For 7 crystals with the fluorite structure that contain fluorine, the electronic permittivity, maximum zone-centre phonon frequency without LO shift, band gap and volume per atom were calculated with PBEsol using VASP, and the results are collected in the table.

| crystal | electronic relative permittivity | max. phonon at Γ, no LO shift (cm⁻¹) | band gap (eV) | volume per atom (Å³) |
|---|---|---|---|---|
| BeF2 | 2.555 | 476 | 6.3 | 7.7 |
| MgF2 | 2.121 | 397 | 6.3 | 9.9 |
| CaF2 | 2.313 | 320 | 7.2 | 13.3 |
| CdF2 | 2.868 | 303 | 2.9 | 13.1 |
| SrF2 | 2.280 | 287 | 6.8 | 16.0 |
| GeF2 | 3.885 | 262 | 3.7 | 13.4 |
| SnF2 | 3.881 | 233 | 3.1 | 16.2 |

The largest volume per atom in the table was found for SnF2 (16.2 Å³), the smallest volume per atom for BeF2 (7.7 Å³). Crystals with a larger volume per atom mostly had a lower maximum zone-centre phonon frequency without LO shift. CaF2 did not follow this tendency. Its volume per atom was larger than that of CdF2 (13.3 Å³ against 13.1 Å³), yet its maximum zone-centre phonon frequency without LO shift was higher, at 320 cm⁻¹ against 303 cm⁻¹. The volume per atom increased step by step along BeF2 7.7 Å³, MgF2 9.9 Å³, CaF2 13.3 Å³, SrF2 16.0 Å³, where only one element changed, going down its group.